# Computed lattice parameter c, band gap and maximum atomic spin moment for crystals of space group R-3 that contain fluorine

This table contains lattice parameter c, band gap and maximum atomic spin moment of 6 crystals of space group R-3 that contain fluorine, computed at the PBE level with SIESTA 5.4.2.

| crystal | c (Å) | band gap (eV) | max. spin moment of an atom (μB) |
|---|---|---|---|
| LiRuF6 | 13.801 | 1.049 | 1.992 |
| NiPtF6 | 13.772 | 1.007 | 1.642 |
| MnPtF6 | 14.108 | 0.853 | 4.366 |
| LiRhF6 | 13.753 | 0.000 | 1.099 |
| LiIrF6 | 13.834 | 0.000 | 1.183 |
| CuSnF6 | 14.148 | 0.000 | 0.742 |

The maximum atomic spin moment is largest for MnPtF6 and smallest for CuSnF6, with values of 4.366 μB and 0.742 μB respectively. Where the band gap is larger, the maximum atomic spin moment is usually larger too. An exception is seen for LiRuF6 and MnPtF6: LiRuF6 has the larger band gap of the two (1.049 eV against 0.853 eV), yet its maximum atomic spin moment is smaller (1.992 μB against 4.366 μB).